### Calculated defect formation energy and outward shift of the neighbours of point defects in crystals that contain tellurium

For this report I calculated the defect formation energy and outward shift of the neighbours of 19 point defects in crystals that contain tellurium, using PBE in the unnamed plane-wave code, and the results are gathered in the table below.

```
crystal     crystal structure                                                              defect  defect formation energy (eV)  mean outward shift of neighbours (Å)
InSbTe3                   P-1   Sb-on-Te antisite (next to 3 In, 2 Sb and 1 Te), cell of 30 atoms                           0.4                                -0.074
CdPbTe2                  R-3m                                 Pb-on-Te antisite, cell of 28 atoms                           1.6                                 0.050
GaAuGeTe4                 I-4                                 Te-on-Au antisite, cell of 35 atoms                           1.7                                 0.290
GaCuTe2                 I-42d                                 Te-on-Cu antisite, cell of 32 atoms                           2.3                                 0.333
CdHgTeS                  P3m1                                        Hg vacancy, cell of 35 atoms                           1.7                                -0.028
BiSbTe3                     –                          Te-on-Bi antisite, sheet, cell of 20 atoms                           1.2                                 0.037
GaInTe2                P4/mmm                                        In vacancy, cell of 31 atoms                           0.6                                 0.019
In2Te3                   Immm                          Te vacancy (site 4 of 4), cell of 29 atoms                          -0.7                                 0.058
Hf2Te3S3                    –                   Hf vacancy (site 1 of 2), sheet, cell of 31 atoms                           4.1                                 0.030
Cu3TeS3Cl                 R3m                                        Cu vacancy, cell of 31 atoms                           0.5                                 0.035
Ge2Sb2Te5                  Cm                          Sb vacancy (site 2 of 2), cell of 35 atoms                           1.3                                -0.072
Ga2TeSe                     –  Se-on-Ga antisite (next to 1 Ga and 3 Te), sheet, cell of 64 atoms                           2.2                                 0.198
GaInCu2Te4                I-4                                 Cu-on-Te antisite, cell of 32 atoms                           2.4                                -0.132
CsLaZnTe3                Cmcm                                        La vacancy, cell of 35 atoms                           6.7                                -0.238
ZnHg2Te3                   C2                   Zn-on-Te antisite (2-fold site), cell of 24 atoms                           1.1                                -0.024
Cd6TeSe2S3                 Cm                          Se vacancy (site 1 of 2), cell of 35 atoms                           2.3                                -0.302
FePTe3                      –                           P-on-Te antisite, sheet, cell of 30 atoms                           0.0                                -0.095
Sb2Te3                      –            Sb-on-Te antisite (3-fold site), sheet, cell of 45 atoms                           0.6                                -0.169
SnPbTeS                   R3m                                 Te-on-Sn antisite, cell of 28 atoms                           1.6                                 0.028
```

The La vacancy in CsLaZnTe3 comes out with the highest defect formation energy in the table, 6.7 eV, whilst the Te vacancy in In2Te3 has the lowest defect formation energy, -0.7 eV. Knowing the defect formation energy of a crystal in this table does not say much about its outward shift of the neighbours. The defects are neutral, and their energies are given for atoms exchanged with the pure elements.